In the table below are the band gaps of 8 crystals that contain caesium. These values were not taken from elsewhere but calculated by us with PBEsol in FLEUR MaX-R8.1. All calculations start from structures that had previously been relaxed with r2SCAN. The column for mean atomic mass is derived from the formulas alone and required no calculation.

| crystal | structure | mean atomic mass (u) | band gap (eV) |
|---|---|---|---|
| Cs2NaAlF6 | Fm-3m | 43.0 | 6.9 |
| Cs2GeCl6 | Fm-3m | 61.2 | 2.2 |
| Cs2SnCl6 | Fm-3m | 66.4 | 2.6 |
| Cs2PtCl6 | Fm-3m | 74.8 | 1.9 |
| Cs2PbCl6 | Fm-3m | 76.2 | 1.4 |
| CsCu2Br3 | Cmcm | 83.3 | 1.4 |
| CsAu3Te2 | P-3m1 | 163.2 | 2.0 |
| CsAu | CsCl type | 164.9 | 0.9 |

The largest band gap in the table belongs to Cs2NaAlF6 (6.9 eV), and the smallest to CsAu (0.9 eV). In most cases, the crystals whose band gap is larger are those whose mean atomic mass is lower. The comparison between CsAu3Te2 and Cs2PbCl6 runs the other way. Although the band gap of CsAu3Te2 is larger, at 2.0 eV against 1.4 eV, its mean atomic mass is higher, at 163.2 u against 76.2 u.

Band gaps calculated with PBEsol are usually smaller than measured ones.